### Band gaps of crystals that contain yttrium

Let's look at 15 crystals that contain yttrium. We use ABINIT 10.8.3 with LDA to calculate their band gaps, and the table sums them up. The structures we start from come out of an earlier relaxation with PBE, not with the method used here. We don't compute the mean atomic mass. It follows directly from the chemical formula.

| crystal | mean atomic mass (u) | band gap (eV) |
|---|---|---|
| Y2O3 (R-3c) | 45.16 | 4.34 |
| KYS2 (R-3m) | 48.03 | 2.16 |
| YSc2InN4 (I-4m2) | 43.71 | 0.70 |
| LiYTeO (P3m1) | 59.86 | 0.16 |
| YGaN2 (P3m1) | 46.66 | 0.83 |
| YAlIn2N4 (Cmmm) | 50.19 | 0.26 |
| YAl3N4 (Cmmm) | 28.23 | 1.66 |
| YIn2N3 (Immm) | 60.09 | 0.29 |
| YIn3N4 (Cmmm) | 61.17 | 0.00 |
| YSc2AlN4 (I-4m2) | 32.73 | 0.36 |
| YScGaN3 (P3m1) | 40.93 | 0.76 |
| YScInN3 (P3m1) | 48.45 | 1.11 |
| YScAlN3 (P3m1) | 33.81 | 0.28 |
| YAgO2 (P6_3/mmc) | 57.19 | 2.44 |
| YB2 (P6/mmm) | 36.84 | 0.00 |

If we plot mean atomic mass against band gap for these crystals, we get no clear pattern. We get a mean band gap of 2.31 eV for the 3 crystals that contain oxygen and 0.70 eV for all the others.